For 7 crystals of space group I-42m, the band gap, density and volume per atom were calculated with rVV10+U using the unnamed code, and the results are collected in the following table.

| crystal | band gap (eV) | density (g/cm³) | volume per atom (Å³) |
|---|---|---|---|
| YScAl2O6 | 2.95 | 4.7 | 10.02 |
| YTiAl2O6 | 2.45 | 4.8 | 9.96 |
| LuYAl2O6 | 3.77 | 6.7 | 10.27 |
| YAl2BiO6 | 2.66 | 6.9 | 10.77 |
| Hf3TiO8 | 3.59 | 8.7 | 11.30 |
| ZrHf3O8 | 4.38 | 9.0 | 11.55 |
| Hf3SnO8 | 3.41 | 9.3 | 11.67 |

The volume per atom spans from 9.96 Å³ for YTiAl2O6 up to 11.67 Å³ for Hf3SnO8. On the whole, a larger volume per atom goes with a higher density in this table.

Against this trend, YScAl2O6 has a larger volume per atom than YTiAl2O6 (10.02 Å³ and 9.96 Å³), but a density that is lower, 4.7 g/cm³ as opposed to 4.8 g/cm³. Dividing the mean atomic mass by the volume per atom gives the density. When these are expressed in u and Å³, the result times 1.6605 is the density in g/cm³. Taken on their own, the 4 crystals that contain yttrium give a mean volume per atom of 10.25 Å³, against 11.51 Å³ for the rest.